# Table of mean nearest-neighbour distance and density for crystals of space group I4/mmm

For 12 crystals of space group I4/mmm, I ran SevenNet-0 calculations in SevenNet and collected the mean nearest-neighbour distance and density in the table below. The mean atomic mass follows from the formula alone and was not computed.

| crystal | mean nearest-neighbour distance (Å) | mean atomic mass (u) | density (g/cm³) |
|---|---|---|---|
| Ca4Sb2O | 2.70 | 60.0 | 3.8 |
| YInN2 | 2.37 | 57.9 | 6.9 |
| YNi2B2C | 1.86 | 40.0 | 6.1 |
| LaNi2B2C | 1.90 | 48.3 | 6.8 |
| NiAuSn | 2.69 | 124.8 | 11.6 |
| EuRu2Ge2 | 2.63 | 99.9 | 8.8 |
| Na2PdH4 | 1.90 | 22.3 | 2.8 |
| Na2HgO2 | 2.15 | 55.7 | 5.7 |
| TiAl3 | 2.71 | 32.2 | 3.4 |
| YB2 | 1.90 | 36.8 | 4.0 |
| Zr4TaC5 | 2.30 | 60.6 | 7.9 |
| MgPb2F6 | 2.22 | 61.4 | 7.2 |

NiAuSn has the highest density in the table at 11.6 g/cm³, and Na2PdH4 the lowest density at 2.8 g/cm³. There is a tendency for the mean atomic mass to be higher where the density is higher. The trend breaks for YNi2B2C and Ca4Sb2O. Although YNi2B2C has the higher density of the two (6.1 g/cm³ and 3.8 g/cm³), its mean atomic mass is lower, at 40.0 u against 60.0 u. The volume per atom explains why Ca4Sb2O ends up less dense than YNi2B2C despite its heavier atoms: 25.99 Å³ versus 10.88 Å³. With density equal to mean atomic mass over volume per atom, the larger volume decides the comparison.